Table of ionisation energy, minimum direct gap and electron affinity: films with (110) faces that contain chlorine

For 13 films with (110) faces that contain chlorine, ionisation energy, minimum direct gap and electron affinity were calculated with HSE06@PBE in GPAW, and the table gives the results. The crystal structures were relaxed beforehand with PBE.

```
crystal,crystal structure,film,ionisation energy (eV),minimum direct gap (eV),electron affinity (eV)
CsRbPtCl6(110),F-43m,11.0 Å,7.896,3.32,4.57
Cs2PtBr4Cl2(110),–,"8 Å, Cl at the surface",7.271,2.86,4.41
CsTlBrCl(110),P4mm,3.4 Å,5.866,4.12,1.75
NaCl(110),rock salt,12.1 Å,7.325,5.59,1.73
CsKSnCl6(110),F-43m,11.2 Å,8.274,3.95,4.32
BaSrCl2F2(110),Imma,6.5 Å,7.533,6.28,1.25
K2BrCl(110),P4/mmm,13.1 Å,7.033,5.73,1.30
NaLiCl2(110),–,"8 Å, Li at the surface",7.929,5.83,2.10
NaAgCl2(110),–,"8 Å, Ag at the surface",7.762,4.00,4.03
KNaCl2(110),–,"8 Å, K at the surface",6.611,5.58,1.03
KCl(110),CsCl type,13.6 Å,6.578,5.46,1.12
CsTlICl(110),P4mm,10.5 Å,5.520,3.59,1.93
BaPbCl4(110),–,"10 Å, Pb at the surface",7.803,5.04,2.99
```

A larger minimum direct gap tends to go with a smaller electron affinity, with some exceptions. An exception is NaLiCl2(110). Its minimum direct gap, 5.83 eV, is larger than that of KCl(110), 5.46 eV, but its electron affinity, 2.10 eV, is larger than the 1.12 eV of KCl(110). BaSrCl2F2(110) and KNaCl2(110) are also an exception: BaSrCl2F2(110) has the larger minimum direct gap (6.28 eV against 5.58 eV), yet its electron affinity is larger (1.25 eV against 1.03 eV). Mean electron affinity: 3.40 eV for the 5 crystals that contain caesium, 1.94 eV for the others. The largest electron affinity is that of CsRbPtCl6(110), at 4.57 eV, and the smallest is that of KNaCl2(110), at 1.03 eV.